The table lists formation energy, band gap and volume per atom for 10 crystals that contain oxygen, calculated with PBE in SIESTA 5.4.2.

| crystal | structure | formation energy (eV/atom) | band gap (eV) | volume per atom (Å³) |
|---|---|---|---|---|
| MgCoO2 | Pmn2_1 | -1.64 | 0.231 | 12.169 |
| CsMoO3 | cubic perovskite | -1.83 | 0.000 | 13.594 |
| TiAlSb2O6 | Pmm2 | -1.99 | 0.000 | 12.765 |
| CaNb2PbO6 | P4/mmm | -2.46 | 0.000 | 13.363 |
| TiV3O8 | P2/m | -2.57 | 0.000 | 10.192 |
| SrCaTiRuO6 | Pmmm | -2.57 | 0.000 | 12.030 |
| RbKTa2O6 | Amm2 | -2.72 | 1.987 | 13.294 |
| SrCa3O4 | R-3m | -3.09 | 3.435 | 14.955 |
| KLaZr2O6 | Pmm2 | -3.37 | 3.159 | 14.457 |
| La2O3 | P-3m1 | -3.49 | 3.838 | 16.750 |

Of all entries, La2O3 has the largest volume per atom, at 16.750 Å³, and TiV3O8 the smallest, at 10.192 Å³. A larger band gap mostly goes with a larger volume per atom. One case against the tendency is MgCoO2 versus CsMoO3: band gap 0.231 eV against 0.000 eV, but volume per atom 12.169 Å³ against 13.594 Å³, so the volume per atom of MgCoO2 is smaller. The 3 crystals that contain titanium have a mean volume per atom of 11.662 Å³, the others one of 14.083 Å³.